Crystals of space group P-6m2: density and volume per atom

For 10 crystals of space group P-6m2, the density and volume per atom were calculated at the PET-MAD-S 1.6 level using UPET. The results are collected in the following table. The mean atomic mass is not a result of the calculations. It follows directly from the chemical formula.

```
crystal     density (g/cm³)  mean atomic mass (u)  volume per atom (Å³)
CaZnGeSb2             4.862                  84.3                 28.80
BaAlPt                7.325                 119.8                 27.16
Mg14AlSb              2.281                  30.6                 22.25
MgHfHg6              13.527                 175.8                 21.58
La2SnS2N2             5.665                  69.8                 20.46
Pd8SiPb3             11.997                 125.1                 17.31
Al4Ag                 4.406                  43.2                 16.27
Cd3Si3B2C2            5.433                  46.7                 14.28
ScGa3C3               4.879                  41.5                 14.11
Hf2WMoN4             13.554                  86.6                 10.61
```

The density ranges from 2.281 g/cm³ for Mg14AlSb to 13.554 g/cm³ for Hf2WMoN4. In general, the higher the density, the higher the mean atomic mass, although the trend is not strict. Compare Cd3Si3B2C2 and CaZnGeSb2: the density is 5.433 g/cm³ for Cd3Si3B2C2 and 4.862 g/cm³ for CaZnGeSb2, so Cd3Si3B2C2 has the higher density. Its mean atomic mass, however, is lower: 46.7 u against 84.3 u. The volume per atom of CaZnGeSb2 is 28.80 Å³, that of Cd3Si3B2C2 is 14.28 Å³. This difference outweighs the heavier atoms of CaZnGeSb2, and so CaZnGeSb2 is less dense than Cd3Si3B2C2. With density values of 13.527 g/cm³ and 13.554 g/cm³, MgHfHg6 and Hf2WMoN4 are almost equal in this respect. Their mean atomic masses, 175.8 u and 86.6 u, differ clearly. Split the table into the 3 crystals that contain aluminium and the rest. The mean density is 4.671 g/cm³ for the first group and 8.560 g/cm³ for the second.

These results say nothing about whether each crystal can be made, and some of the crystals are known only from calculations.